## Crystals that contain tantalum: Fermi velocity, phonon-limited resistivity at 300 K, product of resistivity and mean free path and electron mean free path at 300 K

Listed here are 9 crystals that contain tantalum together with their Fermi velocity, phonon-limited resistivity at 300 K, product of resistivity and mean free path and electron mean free path at 300 K, each value having been calculated at the PBEsol level in the unnamed plane-wave code.

| crystal | structure | mean Fermi velocity (×10⁵ m/s) | resistivity from phonons at 300 K (μΩ cm) | resistivity × mean free path (×10⁻¹⁶ Ω m²) | electron mean free path at 300 K (nm) |
|---|---|---|---|---|---|
| TaPd | P4/nmm | 4.504 | 16 | 11.5 | 8 |
| TaNi | P4/nmm | 4.344 | 15 | 10.2 | 8 |
| Ta3Ru | Fm-3m | 5.268 | 9 | 9.9 | 13 |
| TaPd2 | Immm | 5.261 | 14 | 9.2 | 8 |
| TaAu | P4/mmm | 6.164 | 13 | 7.5 | 7 |
| TaIr | P4/mmm | 6.476 | 14 | 6.2 | 6 |
| TaRh | P4/mmm | 6.268 | 13 | 6.2 | 6 |
| Ta3Mo | Fm-3m | 6.200 | 10 | 4.9 | 6 |
| Ta3Nb | Fm-3m | 5.658 | 14 | 4.1 | 3 |

The Fermi velocity ranges from 4.344 ×10⁵ m/s for TaNi to 6.476 ×10⁵ m/s for TaIr. As a rule, those crystals whose product of resistivity and mean free path is larger have a Fermi velocity that is lower. Not every crystal fits. TaIr has a larger product of resistivity and mean free path than Ta3Nb (6.2 ×10⁻¹⁶ Ω m² against 4.1 ×10⁻¹⁶ Ω m²), but a higher Fermi velocity (6.476 ×10⁵ m/s against 5.658 ×10⁵ m/s).